# Calculated gap between filled and empty levels and defect formation energy across point defects in crystals that contain aluminium

Here we have 10 point defects in crystals that contain aluminium. Their gap between filled and empty levels and defect formation energy were computed with PBE, using ABINIT.

\begin{tabular}{lrrrr}
\hline
crystal & crystal structure & defect & gap between filled and empty levels (eV) & defect formation energy (eV) \\
\hline
AlBN2 & Cm & B vacancy (site 1 of 2), cell of 31 atoms & 0.0 & 7.6 \\
AlGa4InN6 & P3m1 & Li interstitial, cell of 37 atoms & 0.0 & 1.0 \\
GaAl3N4 & Pmc2\_1 & N vacancy (site 1 of 4), cell of 31 atoms & 0.0 & 5.0 \\
AlInO3 & R3c & In-on-Al antisite, cell of 40 atoms & 2.3 & 4.4 \\
Al2O3 & C2/m & O vacancy (site 3 of 3), cell of 29 atoms & 3.4 & 6.6 \\
Al5GaN6 & Cm & O interstitial, cell of 37 atoms & 3.3 & 1.6 \\
ScAlSb2 & R3m & Sc-on-Al antisite, cell of 28 atoms & 1.0 & -0.6 \\
GaAlP2 & P-4m2 & P-on-Al antisite (site 1 of 2), cell of 24 atoms & 0.0 & 2.9 \\
AlGa4P5 & Cm & P vacancy (site 4 of 5), cell of 29 atoms & 0.0 & 3.5 \\
AlGaIn2O6 & R3 & Ga-on-In antisite (site 1 of 2), cell of 40 atoms & 1.9 & -0.5 \\
\hline
\end{tabular}

The gap between filled and empty levels and the defect formation energy appear to vary independently across this table.

We treat neutral defects only, with energies given for exchange of atoms with the pure elements.